**Computed electron affinity, ionisation energy and band gap of selected sheets that contain iodine**

Table contents: electron affinity, ionisation energy and band gap of 7 sheets that contain iodine, from PBEsol+D3(BJ) calculations performed with GPAW 26.7.0. All structures had been relaxed with PBE+D3(BJ) prior to these calculations.

```
crystal          form  electron affinity (eV)  ionisation energy (eV)  band gap (eV)
LiIO4        4 layers                   6.485                   8.403          1.918
PbI2         2 layers                   3.929                   6.268          2.339
BiI3         4 layers                   3.805                   6.106          2.301
SbAsI6   single layer                   3.761                   5.797          2.036
CdI2     single layer                   3.629                   6.199          2.570
MgHgI4       2 layers                   4.397                   6.161          1.764
Li4I2O       2 layers                   1.538                   6.012          4.475
```

Among the listed crystals, band gap is largest for Li4I2O (4.475 eV) and smallest for MgHgI4 (1.764 eV). A larger band gap is mostly accompanied by a smaller electron affinity. For PbI2 and SbAsI6 the trend does not hold: PbI2 has the larger band gap (2.339 eV, 2.036 eV for SbAsI6), and its electron affinity of 3.929 eV is larger than the 3.761 eV of SbAsI6.